Calculated elastic constant C12 and elastic constant C11 for crystals of space group P6_3/mmc

Here are 7 crystals of space group P6_3/mmc. For each one we give the elastic constant C12 and elastic constant C11, calculated with MACE-MPA-0 in MACE 0.3.16.

| crystal | C12 (GPa) | C11 (GPa) |
|---|---|---|
| RbGaTe2 | 21.9 | 42 |
| Na2AgSn | 30.2 | 50 |
| CuAg2Sn3 | 57.1 | 64 |
| ScAuSn | 98.6 | 168 |
| Mg2In2O5 | 133.9 | 192 |
| TiC | 173.8 | 260 |
| Mn2W | 162.6 | 344 |

Crystals with a higher elastic constant C12 tend to have a higher elastic constant C11 as well. Compare TiC with Mn2W. The elastic constant C12 is 173.8 GPa for TiC and 162.6 GPa for Mn2W. By the tendency, you would expect the opposite of what we find: the elastic constant C11 of TiC is lower, 260 GPa against 344 GPa. The highest elastic constant C12 belongs to TiC (173.8 GPa). The lowest elastic constant C12 belongs to RbGaTe2 (21.9 GPa).